Calculated Poisson's ratio and elastic constant C44 of crystals of space group F-43m

SevenNet calculations with SevenNet-0+D3(BJ) gave the Poisson's ratio and elastic constant C44 of the 8 crystals of space group F-43m in the table.

| crystal | Poisson's ratio | C44 (GPa) |
|---|---|---|
| Mg4SiSnO8 | 0.29 | 90 |
| MgZnAl4O8 | 0.29 | 124 |
| MgZnGa4O8 | 0.33 | 96 |
| MgZnIn4O8 | 0.34 | 58 |
| SiCO4 | 0.35 | 96 |
| MgGa4CdO8 | 0.35 | 84 |
| Cd4SiSnO8 | 0.38 | 36 |
| SnSiO4 | 0.40 | 36 |

Crystals with a higher Poisson's ratio tend to have a lower elastic constant C44. An exception: MgZnGa4O8 has a higher Poisson's ratio than Mg4SiSnO8 (0.33 against 0.29), yet its elastic constant C44 is higher (96 GPa against 90 GPa).

The series MgZnAl4O8 124 GPa, MgZnGa4O8 96 GPa, MgZnIn4O8 58 GPa shows the elastic constant C44 decreasing steadily as the changing element moves down its group. The 3 crystals that contain tin have a mean elastic constant C44 of 54 GPa, the others one of 92 GPa.